Computed effective electron mass, minimum direct gap, effective hole mass and mean nearest-neighbour distance across a set of crystals that contain silicon

The table below lists the effective electron mass, minimum direct gap, effective hole mass and mean nearest-neighbour distance of 6 crystals that contain silicon, all calculated with PBE in GPAW.

```
crystal    structure  electron mass (mₑ)  minimum direct gap (eV)  hole mass (mₑ)  mean nearest-neighbour distance (Å)
Si3GeC2       C222_1                0.24                     0.33            0.37                               2.0069
Si5C3           C2/c                0.29                     0.42            0.41                               1.8345
Si3N4           P31c                0.71                     4.72            1.42                               1.7452
Si9Ge3N16         P1                0.50                     3.73            1.51                               1.7572
SiGe3O8         P2/m                0.26                     1.77            1.35                               1.8593
Si3Ge             Cm                0.25                     0.41            0.26                               2.3777
```

There is a general tendency for the effective electron mass to be smaller where the mean nearest-neighbour distance is larger. This does not hold for Si3Ge compared with Si3GeC2. With a larger mean nearest-neighbour distance, 2.3777 Å versus 2.0069 Å, Si3Ge nonetheless has a larger effective electron mass, 0.25 mₑ versus 0.24 mₑ. A similar mean nearest-neighbour distance does not guarantee a similar effective electron mass: Si3N4 and Si9Ge3N16 have 1.7452 Å and 1.7572 Å, respectively, but 0.71 mₑ and 0.50 mₑ.